Calculated maximum gap near the Fermi level, distance to the site's neighbours and change in volume per atom for point defects in crystals that contain zinc

Calculated maximum gap near the Fermi level, distance to the site's neighbours and change in volume per atom for 9 point defects in crystals that contain zinc (PBEsol, GPAW).

```
crystal   crystal structure                                                              defect  max. gap near the Fermi level (eV)  mean distance to neighbours (Å)  change in volume (%)
ZnCdTe2                 R3m                                                              25% Al                                0.72                            2.701                   0.0
ZnCd2Se3               P3m1                                          Li-doped, cell of 36 atoms                                0.72                            2.574                   0.1
MgZn3O4                P3m1  Al-doped, −2% biaxial strain in the (0001) plane, cell of 32 atoms                                1.15                            1.811                   0.1
ZnTe                 P6_222                                                            8.33% Bi                                0.25                            2.658                   0.5
Zn2TeSe               P-4m2                                          Ga-doped, cell of 32 atoms                                0.66                            2.639                   1.1
ZnCd3Se4              P-43m                                          Sb-doped, cell of 32 atoms                                0.34                            2.676                   1.1
K6ZnS4               P6_3mc                                                            6.25% As                                1.33                            2.470                   1.2
ZnS                  P6_3mc                                                            5.56% Cl                                1.80                            2.519                   2.1
MgZn2O3               I-4m2                                          La-doped, cell of 30 atoms                                1.36                            2.268                   4.9
```

The maximum gap near the Fermi level broadly runs against the distance to the site's neighbours: a larger distance to the site's neighbours usually comes with a smaller maximum gap near the Fermi level. ZnS with 5.56% Cl goes against this: its distance to the site's neighbours is larger than that of Al-doped MgZn3O4 (2.519 Å against 1.811 Å), yet its maximum gap near the Fermi level of 1.80 eV is larger than the 1.15 eV of Al-doped MgZn3O4. ZnCdTe2 with 25% Al and ZnTe with 8.33% Bi also go against the trend. ZnCdTe2 with 25% Al has the larger distance to the site's neighbours (2.701 Å against 2.658 Å), yet its maximum gap near the Fermi level is larger (0.72 eV against 0.25 eV).